### Point defects in crystals that contain nitrogen: defect formation energy and outward shift of the neighbours

The table below lists the defect formation energy and outward shift of the neighbours of 11 point defects in crystals that contain nitrogen, calculated with PBEsol in VASP 6.6.1.

\begin{tabular}{lrrrr}
\hline
crystal & crystal structure & defect & defect formation energy (eV) & mean outward shift of neighbours (Å) \\
\hline
Al2GaIn3N6 & P3m1 & Al-on-In antisite (site 3 of 3), cell of 36 atoms & -3.3 & -0.209 \\
TiWN2 & P3m1 & N vacancy (next to 3 Ti and 1 W), cell of 31 atoms & 2.5 & -0.152 \\
Sc3In2N5 & R-3m & Sc-on-In antisite, cell of 30 atoms & -4.4 & -0.050 \\
Ta4CN & P-3m1 & N vacancy, cell of 23 atoms & 3.6 & -0.004 \\
Sc3AlIn2N6 & Cm & N vacancy (next to 4 In and 2 Sc), cell of 35 atoms & 2.1 & -0.001 \\
TaNb2CN2 & P-6m2 & Nb-on-Ta antisite, +1.5\% biaxial strain in the (0001) plane, cell of 24 atoms & 0.0 & 0.011 \\
AlGa2PN2 & Cm & N vacancy (site 4 of 4), cell of 23 atoms & 2.6 & 0.016 \\
ZrHfN2 & P-6m2 & N vacancy, cell of 35 atoms & 3.7 & 0.038 \\
GaAlN2 & P3m1 & N-on-Al antisite, cell of 36 atoms & 9.0 & 0.082 \\
ZrHf5N6 & P2/m & Hf vacancy (site 1 of 3), cell of 23 atoms & 2.9 & 0.092 \\
YSc2InN4 & I-4m2 & Sc vacancy (site 1 of 2), +2.25\% biaxial strain in the (001) plane, cell of 31 atoms & 9.0 & 0.198 \\
\hline
\end{tabular}

- Where the defect formation energy is higher, the outward shift of the neighbours is mostly larger as well.
- Not every pair follows the pattern. For the N vacancy in TiWN2 and the Nb-on-Ta antisite in TaNb2CN2, the defect formation energies are 2.5 eV and 0.0 eV, so the N vacancy in TiWN2 has the higher defect formation energy, yet the outward shifts of the neighbours are -0.152 Å and 0.011 Å, and the outward shift of the neighbours of the N vacancy in TiWN2 is the smaller one.
- The tendency is broken again by the N vacancy in Ta4CN and the N vacancy in AlGa2PN2. With 3.6 eV, the defect formation energy of the N vacancy in Ta4CN is higher than the 2.6 eV of the N vacancy in AlGa2PN2, whereas its outward shift of the neighbours is smaller, at -0.004 Å compared with 0.016 Å.
- The Sc vacancy in YSc2InN4 shows the largest outward shift of the neighbours in the table (0.198 Å), while the smallest belongs to the Al-on-In antisite in Al2GaIn3N6 (-0.209 Å).

All defects here are neutral. Their energies refer to atoms exchanged with the pure elements.